**Calculated density of states near the Fermi level and volume per atom of crystals that contain molybdenum**

The values in the table were not taken from experiment but calculated with vdW-DF-cx in SIESTA 5.4.2: they gave the density of states near the Fermi level and volume per atom of 9 crystals that contain molybdenum. The column for mean atomic mass did not come from the calculations. It was worked out from the formula.

| crystal | mean atomic mass (u) | DOS within 0.2 eV of the Fermi level (states/eV per atom) | volume per atom (Å³) |
|---|---|---|---|
| Co2MoB4 (Immm) | 36.7 | 0.27 | 8.2 |
| Mn6CoMo (P-6m2) | 60.6 | 1.34 | 11.1 |
| Mo3Ge2Sn2C3 (P3m1) | 70.7 | 0.52 | 17.6 |
| TaMoTe2S2 (P-6m2) | 99.4 | 0.77 | 21.5 |
| PtMoTe2Se2 (Pm) | 117.4 | 0.70 | 23.7 |
| NbMoSnSe6 (P3m1) | 86.8 | 0.44 | 22.7 |
| ReMoS4 (Cm) | 68.4 | 0.44 | 17.3 |
| TaWMoP3 (Cm) | 92.3 | 0.50 | 14.9 |
| Zn6Mo (Fm-3m) | 69.7 | 0.72 | 15.4 |

Crystals with a higher mean atomic mass mostly had a larger volume per atom as well, though the tendency was not strict. For TaWMoP3 compared with Mo3Ge2Sn2C3, the tendency was reversed. The mean atomic mass was 92.3 u against 70.7 u, while the volume per atom was 14.9 Å³ against 17.6 Å³, so TaWMoP3 had the higher mean atomic mass and still the smaller volume per atom.

Calculations of this kind did not show whether all of these crystals can be made, and some of them exist only on paper.